For 10 crystals that contain aluminium, I calculated the maximum zone-centre phonon frequency without LO shift and minimum direct gap with PBEsol, using Quantum ESPRESSO. The values are collected below.

```json
[
  {"crystal": "Al2GaP3", "structure": "P3m1", "max. phonon at Γ, no LO shift (cm⁻¹)": 441.9, "minimum direct gap (eV)": 2.022},
  {"crystal": "AlGa2InP4", "structure": "P-4m2", "max. phonon at Γ, no LO shift (cm⁻¹)": 437.8, "minimum direct gap (eV)": 1.350},
  {"crystal": "ScAlO3", "structure": "R-3", "max. phonon at Γ, no LO shift (cm⁻¹)": 723.2, "minimum direct gap (eV)": 4.632},
  {"crystal": "Al5GaN6", "structure": "R3", "max. phonon at Γ, no LO shift (cm⁻¹)": 718.2, "minimum direct gap (eV)": 3.670},
  {"crystal": "AlSbN2", "structure": "Pmc2_1", "max. phonon at Γ, no LO shift (cm⁻¹)": 768.4, "minimum direct gap (eV)": 0.986},
  {"crystal": "Al4P3N", "structure": "P-43m", "max. phonon at Γ, no LO shift (cm⁻¹)": 517.0, "minimum direct gap (eV)": 0.533},
  {"crystal": "Al4AsP3", "structure": "P-4m2", "max. phonon at Γ, no LO shift (cm⁻¹)": 456.9, "minimum direct gap (eV)": 1.355},
  {"crystal": "Y3AlN4", "structure": "P-43m", "max. phonon at Γ, no LO shift (cm⁻¹)": 587.4, "minimum direct gap (eV)": 0.670},
  {"crystal": "AlGaB2As4", "structure": "P-42m", "max. phonon at Γ, no LO shift (cm⁻¹)": 607.6, "minimum direct gap (eV)": 0.617},
  {"crystal": "AlAuF4", "structure": "Cmmm", "max. phonon at Γ, no LO shift (cm⁻¹)": 611.7, "minimum direct gap (eV)": 0.753}
]
```

The maximum zone-centre phonon frequency without LO shift does not follow the minimum direct gap in any recognisable pattern here.